**Electron affinity, ionisation energy and minimum direct gap for a set of films that contain carbon**

In this exercise we examine 10 films that contain carbon. The table reports their electron affinity, ionisation energy and minimum direct gap, each calculated with PBE as implemented in CP2K. The crystal structures used here had previously been relaxed with PBEsol.

```
crystal,crystal structure,film,electron affinity (eV),ionisation energy (eV),minimum direct gap (eV)
Si3GeC2(100),Imm2,7.8 Å,5.051,5.24,0.281
SnGeSiC(11-20),P3m1,3.7 Å,4.011,4.74,0.744
Ge3C(11-20),P3m1,3.6 Å,4.228,4.63,0.457
SnC(11-20),wurtzite,"7.1 Å, H-capped",1.715,4.58,3.365
VAlC2(11-20),R3m,8.1 Å,3.883,4.54,0.727
Ga4C3(11-20),R-3m,8.4 Å,4.017,4.43,0.690
Ge2SnC3(010),Imm2,"20.0 Å, H-capped",2.685,4.23,1.597
HfSiC2(11-20),R3m,6.6 Å,2.942,3.79,0.888
HfC(110),zinc blende,7.1 Å,2.952,3.31,0.380
ZrSiC2(11-20),P6_3mc,8.4 Å,3.019,3.28,0.511
```

The minimum direct gap ranges from 0.281 eV for Si3GeC2(100) to 3.365 eV for SnC(11-20). On the whole, crystals with a larger minimum direct gap have a smaller electron affinity. One exception is SnGeSiC(11-20). Its minimum direct gap of 0.744 eV exceeds the 0.380 eV of HfC(110), while its electron affinity, at 4.011 eV, is larger than that of HfC(110), at 2.952 eV. The mean minimum direct gap is 1.902 eV among the 3 crystals that contain tin and 0.562 eV among the rest.